Calculated band gap and lattice parameter a for crystals of space group R-3m that contain selenium

This page collects the calculated band gap and lattice parameter a of 10 crystals of space group R-3m that contain selenium, obtained with vdW-DF-cx in SIESTA 5.4.2.

| crystal | band gap (eV) | a (Å) |
|---|---|---|
| ScCuSe2 | 0.922 | 3.91 |
| MgIn2Se4 | 0.268 | 4.10 |
| SnSe2 | 0.000 | 3.88 |
| TlBiSe2 | 0.198 | 4.29 |
| Sn2TeSe | 0.000 | 4.38 |
| Pb2TeSe | 0.615 | 4.47 |
| Ge2TeSe | 0.342 | 4.13 |
| NaBiSe2 | 1.189 | 4.21 |
| Sn2SeS | 0.000 | 4.19 |
| Sb2Se3 | 0.000 | 4.08 |

The lattice parameter a ranges from 3.88 Å for SnSe2 to 4.47 Å for Pb2TeSe. There is no clear link between lattice parameter a and band gap here. With 4.21 Å and 4.19 Å, NaBiSe2 and Sn2SeS are close in lattice parameter a, while their band gap is clearly apart (1.189 eV and 0.000 eV).